The table lists Debye temperature, shear modulus and density for 12 crystals of space group C2 that contain phosphorus. All values were calculated with PBE in the unnamed code.

```
crystal     elastic Debye temperature (K)  shear modulus (GPa)  density (g/cm³)
Cd2Sn2As3P                         232.75                   24            5.218
Cd2Sn2AsP3                         261.26                   27            4.854
Ga6Sb2AsP3                         329.86                   40            4.757
Zn2Ge2As3P                         334.47                   40            4.869
Ga3In2P5                           362.20                   42            4.298
Ga6SbAs2P3                         349.58                   43            4.678
Al2AsP                             447.63                   43            2.998
Zn2Ge2AsP3                         386.80                   46            4.347
Ta4As3P                            381.85                  105           11.850
TaNb3P4                            514.60                  117            7.586
Ta4AsP3                            419.48                  118           11.353
Ta3NbP4                            459.36                  121            9.914
```

Crystals with a higher Debye temperature mostly have a higher shear modulus as well. The rule has exceptions. The tendency fails for Al2AsP and Ta4As3P. The Debye temperature is 447.63 K for Al2AsP and 381.85 K for Ta4As3P. The shear modulus is 43 GPa for Al2AsP and 105 GPa for Ta4As3P, so that of Al2AsP is lower. Compare Zn2Ge2AsP3 and Ta4As3P. Their Debye temperature is almost equal: 386.80 K and 381.85 K. Their shear modulus is not: 46 GPa and 105 GPa.

Whether these crystals can all be made is not shown by such calculations. Some are purely hypothetical.